This table lists the formation energy, density and volume per atom of 16 crystals that contain indium, as calculated with PBEsol in VASP. The column for mean atomic mass is derived from the formula alone.

```
crystal      structure  formation energy (eV/atom)  density (g/cm³)  volume per atom (Å³)  mean atomic mass (u)
InBAsP            P3m1                       0.151              5.0                  19.1                 57.88
Ga5InSb3N3          Cm                      −0.062              6.2                  19.6                 72.56
AlGa2In2Sb5        R3m                      −0.076              5.4                  31.2                100.49
GaInSbP             Pm                      −0.129              5.2                  26.8                 84.32
Ga2In5As7          R3m                      −0.206              5.5                  26.7                 88.43
AlGaIn4As6        P3m1                      −0.224              5.3                  26.4                 83.79
GaIn4P5           Imm2                      −0.232              4.7                  24.3                 68.39
AlIn2AsP2        I-4m2                      −0.299              4.5                  24.4                 65.58
Ga3In2B3N8          Pm                      −0.302              6.0                  10.0                 36.46
La3Zr3In2C2      P-4m2                      −0.335              7.0                  22.5                 94.41
AlIn3Hg2Se8         C2                      −0.490              6.0                  27.7                100.31
Zn2InAgSe4       I-42m                      −0.506              5.6                  24.7                 83.67
LuInN2        I4_1/amd                      −0.882             10.2                  12.9                 79.45
YAl2InN4           I-4                      −1.086              4.9                  13.2                 39.21
Ga3InCd2O8        R-3m                      −1.678              6.7                  12.1                 48.34
NaLi3VInO6          P1                      −2.074              3.5                  12.2                 25.46
```

Volume per atom ranges from 10.0 Å³ for Ga3In2B3N8 to 31.2 Å³ for AlGa2In2Sb5. The table shows a tendency for a larger volume per atom to go along with a higher mean atomic mass. Not every pair follows this. For AlGaIn4As6, the volume per atom is larger than for La3Zr3In2C2 (26.4 Å³ against 22.5 Å³), but the mean atomic mass is lower (83.79 u against 94.41 u).